The table below lists the ionisation energy, electron affinity and minimum direct gap of 10 films that contain oxygen. All values were calculated with PW91 in VASP 6.6.1. The crystal structures used here were relaxed beforehand with PBEsol.

```
crystal       crystal structure    film  ionisation energy (eV)  electron affinity (eV)  minimum direct gap (eV)
YTaO4(010)                 P2/c  16.3 Å                   7.670                   3.557                    4.244
Sc2O3(0001)               P-3m1   5.5 Å                   7.123                   3.150                    3.973
AlNO4(001)                 P2_1   7.9 Å                   8.270                   6.507                    1.764
HfTiO4(100)               I-4m2   7.8 Å                   6.883                   3.878                    3.298
Ta2O5(010)                 Cmmm   6.5 Å                   5.654                   3.689                    2.990
GeSnO4(010)              P2_1/c   7.0 Å                   8.147                   6.280                    1.874
ZrSiO4(110)               F-43m  11.7 Å                   5.582                   4.533                    1.049
MgZr2O5(001)               Cmcm  15.6 Å                   5.403                   1.623                    3.905
TiO2(001)              I4_1/amd  16.7 Å                   6.249                   4.846                    1.771
ZnO(10-10)             wurtzite  11.2 Å                   5.825                   4.889                    0.936
```

As a general tendency, the electron affinity and the minimum direct gap move in opposite directions: crystals whose electron affinity is larger usually have a smaller minimum direct gap. This does not hold for GeSnO4(010) and ZrSiO4(110). Although GeSnO4(010) has the larger electron affinity of the two (6.280 eV against 4.533 eV), its minimum direct gap is larger, at 1.874 eV against 1.049 eV. The minimum direct gap ranges from 0.936 eV for ZnO(10-10) to 4.244 eV for YTaO4(010).